## A comparison of maximum atomic spin moment and band gap for crystals of space group Fm-3m

In the following table I have gathered the maximum atomic spin moment and band gap of 10 crystals of space group Fm-3m, which were obtained from r2SCAN calculations carried out in GPAW. The crystal structures used here had already been relaxed with PBE before these calculations were carried out.

<table>
<tr><th>crystal</th><th>max. spin moment of an atom (μB)</th><th>band gap (eV)</th></tr>
<tr><td>K2NaFeF6</td><td>4.24</td><td>2.85</td></tr>
<tr><td>Rb2NaFeF6</td><td>4.24</td><td>2.87</td></tr>
<tr><td>Cs2NaFeF6</td><td>4.23</td><td>2.90</td></tr>
<tr><td>La2MnCoO6</td><td>2.98</td><td>0.00</td></tr>
<tr><td>Mn3Al</td><td>2.84</td><td>0.00</td></tr>
<tr><td>AlFe3</td><td>2.60</td><td>0.00</td></tr>
<tr><td>ZrNiF6</td><td>1.81</td><td>3.32</td></tr>
<tr><td>TiNiF6</td><td>1.81</td><td>2.88</td></tr>
<tr><td>Sr2ZnReO6</td><td>0.79</td><td>0.00</td></tr>
<tr><td>Sr2CdReO6</td><td>0.79</td><td>0.00</td></tr>
</table>

For these crystals, the maximum atomic spin moment and the band gap vary without any clear connection to each other. A mean maximum atomic spin moment of 4.24 μB is found for the 3 crystals that contain sodium, against 1.95 μB for all the others.